### The ionisation energy, band gap and electron affinity of films that contain gallium

Calculated values of the ionisation energy, band gap and electron affinity are given below for 14 films that contain gallium. They were obtained with LDA, using SIESTA 5.4.2. All calculations were performed on structures that had been relaxed with r2SCAN beforehand.

```
crystal            crystal structure    film  ionisation energy (eV)  band gap (eV)  electron affinity (eV)
GaIn2Sb3(010)                   Imm2  13.5 Å                     4.5           0.29                     4.2
GaSb(10-10)                 wurtzite  14.9 Å                     4.5           0.45                     4.1
Al3GaInP5(11-20)                 R3m   5.9 Å                     5.5           0.47                     5.0
AlGaSbAs(11-20)                 P3m1   6.3 Å                     5.2           0.49                     4.7
Ga2InSb3(100)                  I-4m2   8.8 Å                     4.6           0.51                     4.1
GaIn2AsP2(010)                    Cc   6.2 Å                     5.3           0.51                     4.8
Al2Ga3Sb4As(100)                Imm2   8.6 Å                     4.8           0.54                     4.2
Al2GaInN4(100)                   I-4   9.0 Å                     5.1           0.58                     4.5
Ga3Sb2P(100)                    Imm2   8.3 Å                     4.9           0.85                     4.0
AlGa2SbAs2(11-20)               P3m1   8.2 Å                     5.0           0.92                     4.1
GaP(11-20)                  wurtzite   5.7 Å                     5.7           1.06                     4.7
Ga2InB2Sb5(11-20)                R3m   4.1 Å                     5.2           1.13                     4.0
InGaZnO4(11-20)                  R3m   8.2 Å                     6.4           1.46                     4.9
Ga2O3(100)                      C2/m  11.9 Å                     7.3           2.08                     5.2
```

Averaged over the 8 crystals that contain antimony, the electron affinity amounts to 4.2 eV. For the rest of the table the corresponding mean is 4.8 eV. The electron affinity tends to be larger where the ionisation energy is higher.

An exception is provided by Ga2InB2Sb5(11-20) and GaIn2Sb3(010). The ionisation energy is higher for Ga2InB2Sb5(11-20), at 5.2 eV compared with 4.5 eV, yet the electron affinity of Ga2InB2Sb5(11-20) is smaller, at 4.0 eV compared with 4.2 eV. Ga3Sb2P(100) and GaSb(10-10) constitute a further case in which the tendency is not obeyed. Despite the higher ionisation energy of Ga3Sb2P(100) (4.9 eV, as against 4.5 eV), the electron affinity calculated for Ga3Sb2P(100), 4.0 eV, is smaller than the 4.1 eV of GaSb(10-10).